# Point defects in crystals that contain nickel: calculated maximum gap near the Fermi level and distance to the site's neighbours

I ran r2SCAN+rVV10 calculations in the unnamed code for 11 point defects in crystals that contain nickel, and the table gives the maximum gap near the Fermi level and distance to the site's neighbours that came out of them.

```
crystal     crystal structure                      defect  max. gap near the Fermi level (eV)  mean distance to neighbours (Å)
NiO                 rock salt  Br-doped, cell of 32 atoms                                 0.3                            2.309
ScNiSb           half-Heusler  Co-doped, cell of 48 atoms                                 0.4                            2.598
MgTiNi2Sb2              I-42d  Co-doped, cell of 24 atoms                                 0.5                            2.553
Zr3Ni3Sb4               I-43d  Co-doped, cell of 40 atoms                                 0.5                            2.623
BaNiO2                   Cmcm                      25% Al                                 0.8                            1.849
NiMoO4                   P2/c  Fe-doped, cell of 24 atoms                                 1.0                            2.034
Y2ZnNiO6                  R-3  Cd-doped, cell of 40 atoms                                 1.4                            2.197
TiNiO3                    R-3                    12.5% Fe                                 1.5                            2.074
MnNiF6                    R-3  Sn-doped, cell of 32 atoms                                 1.8                            1.963
Ta2NiO6              P4_2/mnm  Al-doped, cell of 36 atoms                                 1.8                            1.950
Ni2SiO4                spinel   P-doped, cell of 56 atoms                                 2.2                            1.555
```

A larger distance to the site's neighbours usually goes with a smaller maximum gap near the Fermi level here. Compare TiNiO3 with 12.5% Fe with BaNiO2 with 25% Al. Although TiNiO3 with 12.5% Fe has the larger distance to the site's neighbours, 2.074 Å against 1.849 Å, its maximum gap near the Fermi level of 1.5 eV is larger than that of BaNiO2 with 25% Al, 0.8 eV. Another case I want to point out involves Co-doped Zr3Ni3Sb4 and Br-doped NiO. I obtain a distance to the site's neighbours of 2.623 Å for Co-doped Zr3Ni3Sb4 and 2.309 Å for Br-doped NiO, so Co-doped Zr3Ni3Sb4 has the larger distance to the site's neighbours. The maximum gap near the Fermi level of Co-doped Zr3Ni3Sb4, however, is larger, with 0.5 eV for Co-doped Zr3Ni3Sb4 against 0.3 eV for Br-doped NiO. The largest distance to the site's neighbours in the table belongs to Co-doped Zr3Ni3Sb4, at 2.623 Å, and the smallest to P-doped Ni2SiO4, at 1.555 Å. The 3 crystals that contain antimony have a mean distance to the site's neighbours of 2.591 Å, the others one of 1.991 Å.